We calculated the effective electron mass and volume per atom of 11 crystals of space group Pc with PBEsol. The runs were done in VASP 6.6.1. The table shows the results. Note on the mean atomic mass: it is taken from the formula. It was not calculated.

| crystal | electron mass (mₑ) | mean atomic mass (u) | volume per atom (Å³) |
|---|---|---|---|
| MgZnPI | 0.176 | 61.89 | 27.4 |
| ZnCd3Se4 | 0.062 | 89.81 | 26.7 |
| Ga4SnSe7 | 0.247 | 79.20 | 26.2 |
| ZnSiSbAs | 0.063 | 72.54 | 24.1 |
| Cs2H2SeSO8 | 0.874 | 36.20 | 16.9 |
| ScGaInN3 | 0.214 | 45.25 | 13.6 |
| Li2Ga2SO3 | 0.357 | 29.17 | 12.6 |
| ZrWN2O2 | 0.734 | 55.85 | 10.9 |
| Na2BeSiO4 | 0.466 | 18.38 | 10.8 |
| NaLiB2O4 | 0.571 | 14.44 | 10.4 |
| HfGeO4 | 0.546 | 52.52 | 10.3 |

The volume per atom ranges from 10.3 Å³ for HfGeO4 to 27.4 Å³ for MgZnPI. Crystals with a higher mean atomic mass mostly have a larger volume per atom.

One exception is ZrWN2O2. It has a higher mean atomic mass than Cs2H2SeSO8 (55.85 u against 36.20 u), but a smaller volume per atom (10.9 Å³ against 16.9 Å³). HfGeO4 and Li2Ga2SO3 are another exception. HfGeO4 has the higher mean atomic mass (52.52 u against 29.17 u), but its volume per atom is smaller: 10.3 Å³ against 12.6 Å³.